**Calculated density, mean nearest-neighbour distance and formation energy for crystals of space group P-3m1**

This table covers 9 crystals of space group P-3m1. Their density, mean nearest-neighbour distance and formation energy were calculated in VASP 6.6.1 at the PBEsol level. Mean atomic masses come from the chemical formulas, not from the calculations.

```
crystal     mean atomic mass (u)  density (g/cm³)  mean nearest-neighbour distance (Å)  formation energy (eV/atom)
Ba2TiNbO6                   51.1              5.7                               2.1895                     -2.9293
AlGa2F9                     28.1              3.6                               1.8410                     -2.9274
CsRbSnF6                    50.1              4.6                               2.2207                     -2.7714
Ba3CaRu2O9                  53.2              6.6                               2.1331                     -2.2210
Sc5TiN6                     29.7              4.6                               2.1940                     -2.0734
GaAg2BiO4                   69.8              7.9                               2.0911                     -0.9036
Hf2As2S                    107.8              8.5                               2.6117                     -0.7777
Ni5CuSn6                    89.1              8.7                               2.5447                     -0.2722
Al2In                       56.3              4.8                               2.8827                      0.1006
```

In this set, the density is highest for Ni5CuSn6 (8.7 g/cm³) and lowest for AlGa2F9 (3.6 g/cm³). Broadly, a higher mean atomic mass goes with a higher density in this set. Hf2As2S runs against this trend: its mean atomic mass is higher than that of Ni5CuSn6 (107.8 u against 89.1 u), yet its density, at 8.5 g/cm³, is lower than the 8.7 g/cm³ of Ni5CuSn6.